Table of substitution energy and change in volume per atom for point defects in crystals that contain indium

The substitution energy and change in volume per atom of 11 point defects in crystals that contain indium follow. They were calculated with the unnamed plane-wave code, using r2SCAN.

| crystal | crystal structure | defect | substitution energy (eV) | change in volume (%) |
|---|---|---|---|---|
| InAlN2 | Cm | C-doped, cell of 32 atoms | 3.746 | 0.805 |
| AlInAsP | Pmm2 | Te-doped, cell of 32 atoms | 1.396 | 2.295 |
| InCuSe2 | P-4m2 | Sn-doped, cell of 32 atoms | 1.375 | 0.930 |
| AlInBiAs | R3m | Ge-doped, cell of 28 atoms | 1.279 | 0.064 |
| InGaZnO4 | R3m | Fe-doped, cell of 49 atoms | 1.240 | 0.262 |
| InAgS2 | Fdd2 | Hg-doped, −1% biaxial strain in the (110) plane, cell of 32 atoms | 1.088 | 1.210 |
| Y3InN4 | I4/mmm | Sn-doped, cell of 32 atoms | 0.948 | 0.459 |
| In2SnBi2 | C2/m | Tl-doped, cell of 30 atoms | -0.091 | 0.869 |
| La4InTe3 | I4/mmm | Ga-doped, cell of 32 atoms | -0.137 | -0.723 |
| Nb3In | Pm-3n | Hf-doped, cell of 32 atoms | -0.202 | 0.745 |
| Al2InBSb4 | R3m | Si-doped, cell of 32 atoms | -1.214 | 2.299 |

There is no clear link between the change in volume per atom and the substitution energy in these data. Defect energies here are for neutral defects. Atoms are exchanged with the pure elements.